Nitrogen-doped crystals: maximum gap near the Fermi level, maximum atomic spin moment and change in volume per atom

For 7 nitrogen-doped crystals, the maximum gap near the Fermi level, maximum atomic spin moment and change in volume per atom given below were calculated with PBEsol, using Quantum ESPRESSO.

```
crystal    crystal structure                     defect  max. gap near the Fermi level (eV)  max. spin moment of an atom (μB)  change in volume (%)
ZnIn4CdO8              F-43m  N-doped, cell of 28 atoms                               0.470                              0.46                 0.298
ScTaO4                 I-4m2  N-doped, cell of 30 atoms                               1.503                              0.54                 0.526
La3YO6                  P3m1  N-doped, cell of 30 atoms                               2.825                              0.58                 0.620
ZnCdSiO4          I2_12_12_1  N-doped, cell of 28 atoms                               0.890                              0.52                 0.821
Ta2O5                   C2/m  N-doped, cell of 28 atoms                               1.733                              0.55                 0.844
NaO                    P-62m  N-doped, cell of 36 atoms                               0.761                              0.33                 0.899
Mg2TiO4                 Imma  N-doped, cell of 28 atoms                               1.148                              0.55                 1.017
```

The values show no systematic dependence of the maximum atomic spin moment on the change in volume per atom. The largest and smallest values of the change in volume per atom are those of N-doped Mg2TiO4 (1.017 %) and N-doped ZnIn4CdO8 (0.298 %).